# Computed defect formation energy and density of states near the Fermi level of point defects in crystals that contain arsenic

The following table gives calculated defect formation energy and density of states near the Fermi level for 11 point defects in crystals that contain arsenic. The calculations used PBEsol as implemented in Quantum ESPRESSO.

| crystal | crystal structure | defect | defect formation energy (eV) | DOS within 0.4 eV of the Fermi level (states/eV per atom) |
|---|---|---|---|---|
| Re3As2S3 | P-62m | Re vacancy, cell of 23 atoms | -0.81 | 0.56 |
| GaBAsP | P3m1 | P-on-B antisite, cell of 36 atoms | 0.82 | 0.16 |
| Cu2As | P4/nmm | Cu interstitial, cell of 25 atoms | 0.95 | 0.30 |
| Hf3Ru3BiAs2 | P3 | Hf vacancy, cell of 26 atoms | 0.99 | 0.43 |
| Al3InAsN3 | P3m1 | As vacancy, +3% biaxial strain in the (0001) plane, cell of 31 atoms | 1.00 | 0.13 |
| Zn4HgAs3 | P4/mmm | As-on-Hg antisite, cell of 32 atoms | 1.08 | 0.24 |
| Ag3AsO4 | P-43n | O interstitial, cell of 33 atoms | 1.23 | 0.41 |
| BaRh2As2 | I4/mmm | N interstitial, cell of 26 atoms | 1.68 | 0.52 |
| ScAlInAs3 | P3m1 | Al-on-As antisite (next to 3 In and 3 Sc), cell of 24 atoms | 2.00 | 0.35 |
| ZrCuSiAs | P4/nmm | As-on-Cu antisite, cell of 32 atoms | 2.44 | 0.29 |
| Ga6AsN5 | P3m1 | N vacancy (site 4 of 5), cell of 35 atoms | 3.62 | 0.18 |

Across the table, the defect formation energy and the density of states near the Fermi level vary without a recognizable connection. The defect formation energy hardly distinguishes the Hf vacancy in Hf3Ru3BiAs2 from the As vacancy in Al3InAsN3, at 0.99 eV and 1.00 eV, whereas the density of states near the Fermi level differs clearly: 0.43 states/eV per atom against 0.13 states/eV per atom. The N vacancy in Ga6AsN5 shows the highest defect formation energy in the table (3.62 eV), while the Re vacancy in Re3As2S3 shows the lowest defect formation energy (-0.81 eV).

The defects considered carry no charge, and the reference for their energies is exchange of atoms with the pure elements.